# Computed Poisson's ratio, longitudinal speed of sound and Young's modulus of crystals of three elements

The Poisson's ratio, longitudinal speed of sound and Young's modulus given here for 13 crystals of three elements came from GFN1-xTB calculations run in tblite.

| crystal | structure | Poisson's ratio | longitudinal speed of sound (km/s) | Young's modulus (GPa) |
|---|---|---|---|---|
| In3AsP2 | Pmn2_1 | 0.349 | 4.280 | 56.4 |
| Si2GeSn | Fmm2 | 0.361 | 5.067 | 60.3 |
| Si10GeSn5 | P2 | 0.320 | 5.010 | 70.8 |
| Al3Ga2As5 | R3m | 0.301 | 4.809 | 74.9 |
| SiGe4Sn | C2 | 0.244 | 4.202 | 80.3 |
| Si21Ge2Sn | Cmm2 | 0.318 | 6.925 | 84.3 |
| Ga4SbP3 | Amm2 | 0.283 | 5.061 | 85.2 |
| Al4AsP3 | P-43m | 0.281 | 6.627 | 91.6 |
| Al4AsP3 | I-42m | 0.279 | 6.631 | 92.1 |
| Si6Ge7Sn | R3 | 0.290 | 5.614 | 95.9 |
| ZrV3C4 | Pm-3m | 0.282 | 7.891 | 305.4 |
| TiSi5N8 | R-3m | 0.223 | 10.671 | 395.7 |
| Si5SnN8 | R-3m | 0.199 | 9.860 | 416.0 |

At the two ends of the range of Young's modulus stood Si5SnN8 with 416.0 GPa and In3AsP2 with 56.4 GPa. Where the longitudinal speed of sound was higher, the Young's modulus was mostly higher too. An example that did not follow was Si2GeSn against SiGe4Sn. The longitudinal speed of sound was 5.067 km/s for Si2GeSn and 4.202 km/s for SiGe4Sn, yet the Young's modulus of Si2GeSn (60.3 GPa) was lower than that of SiGe4Sn (80.3 GPa).